# Crystals of space group P4/mmm that contain oxygen: Young's modulus and volume per atom

For each of 12 crystals of space group P4/mmm that contain oxygen, the table gives the Young's modulus and volume per atom as calculated with PBEsol in VASP 6.6.1.

```
crystal,Young's modulus (GPa),volume per atom (Å³)
LiAlO2,384.6,7.52
Ba2ZrSnO6,242.3,14.43
Ba2HfTiO6,277.4,13.48
Ca2ZrSnO6,220.8,13.40
KNa2AuO,42.6,21.99
LiTiO2,331.6,8.47
Sr2TiPbO6,206.7,13.48
BaMgO2,125.8,16.38
BaCa2PbO,80.2,26.04
Sr2ZrSnO6,234.5,13.76
Y2Sc2O,115.7,20.82
Ba2ScTaO6,248.9,13.93
```

There is a general tendency for a higher Young's modulus to be accompanied by a smaller volume per atom. The tendency does not hold for Ba2ZrSnO6 and Sr2TiPbO6. Here the crystal with the higher Young's modulus, Ba2ZrSnO6 (242.3 GPa against 206.7 GPa), has the larger volume per atom (14.43 Å³ against 13.48 Å³). At 384.6 GPa, the Young's modulus of LiAlO2 is the highest in the table. The Young's modulus of KNa2AuO, at 42.6 GPa, is the lowest.